Computed lattice parameter a and density for crystals of space group P-6m2 that contain nitrogen

The values in the table below are the lattice parameter a and density of 6 crystals of space group P-6m2 that contain nitrogen, calculated with PBEsol using the unnamed plane-wave code. The column with the mean atomic mass needs no calculation, as it is fixed by the formula.

```
crystal,mean atomic mass (u),a (Å),density (g/cm³)
Ti3TaCN3,47.32,3.543,6.851
Ti4ZnPbN2,61.51,3.082,7.422
VMoN2,43.73,2.791,7.941
NbMoN2,54.22,2.892,8.768
TaMoN2,76.23,2.891,12.309
WMoN2,76.95,2.846,12.780
```

The density tends to move opposite to the lattice parameter a, in the sense that crystals whose lattice parameter a is larger mostly have a lower density. Not every pair fits, though. TaMoN2 has a lattice parameter a of 2.891 Å and VMoN2 one of 2.791 Å, so TaMoN2 is the one with the larger lattice parameter a, and still its density of 12.309 g/cm³ is higher than the 7.941 g/cm³ of VMoN2. With a lattice parameter a of 2.892 Å, NbMoN2 is almost level with TaMoN2 at 2.891 Å, but the density is 8.768 g/cm³ for NbMoN2 and 12.309 g/cm³ for TaMoN2.